## Results for crystals that contain boron: maximum zone-centre phonon frequency without LO shift, effective electron mass and Poisson's ratio

We calculated the maximum zone-centre phonon frequency without LO shift, effective electron mass and Poisson's ratio of 8 crystals that contain boron with rev-vdW-DF2, running Quantum ESPRESSO 7.5, and the values are set out in the table below.

\begin{tabular}{lrrrr}
\hline
crystal & structure & max. phonon at Γ, no LO shift (cm⁻¹) & electron mass (mₑ) & Poisson's ratio \\
\hline
GaBAsN & Amm2 & 1345.6 & 0.30 & 0.34 \\
BN & P6\_3/mmc & 1349.0 & 0.53 & 0.22 \\
BP & P-6m2 & 969.3 & 0.34 & 0.23 \\
BN & P-6m2 & 1348.0 & 0.85 & 0.22 \\
InBAsN & Amm2 & 1373.4 & 0.19 & 0.36 \\
BAs & P-6m2 & 828.8 & 0.35 & 0.23 \\
AlBAsN & Amm2 & 1311.4 & 0.54 & 0.35 \\
BP & P6\_3/mmc & 962.6 & 0.48 & 0.23 \\
\hline
\end{tabular}

The highest maximum zone-centre phonon frequency without LO shift in the table was that of InBAsN, 1373.4 cm⁻¹, and the lowest was that of BAs, 828.8 cm⁻¹. No clear relation between the Poisson's ratio and the maximum zone-centre phonon frequency without LO shift appeared in this table. The mean maximum zone-centre phonon frequency without LO shift was 1345.5 cm⁻¹ for the 5 crystals that contain nitrogen and 920.2 cm⁻¹ for the others.